Calculations with PBEsol in Quantum ESPRESSO yield the band gaps of the 11 crystals of space group Pm in the table. The geometries come from an earlier relaxation with PBE+D3(BJ). The mean atomic mass comes from the formula, not from the calculations.

| crystal | band gap (eV) | mean atomic mass (u) |
|---|---|---|
| Pt4Te2Se3S3 | 0.000 | 114 |
| Mo4Se3S5 | 0.582 | 65 |
| Li2H2SO | 3.400 | 11 |
| Mo4Te2Se3S3 | 0.494 | 81 |
| PdPtTe2S2 | 0.000 | 103 |
| PdPtTe2SeS | 0.000 | 111 |
| Mo4Te2SeS5 | 0.244 | 73 |
| Mo4TeSe2S5 | 0.400 | 69 |
| Li2H2SeO | 1.947 | 18 |
| ZrHfTe2Se2 | 0.000 | 114 |
| ReW2MoSe8 | 0.000 | 107 |

The band gap and the mean atomic mass tend to move in opposite directions across the table. The tendency does not hold for Mo4Te2Se3S3 and Mo4Te2SeS5: the band gap of Mo4Te2Se3S3 is larger (0.494 eV against 0.244 eV), but its mean atomic mass, 81 u, is higher than that of Mo4Te2SeS5, 73 u. A mean band gap of 0.163 eV holds for the 7 crystals that contain tellurium, and one of 1.482 eV for the others.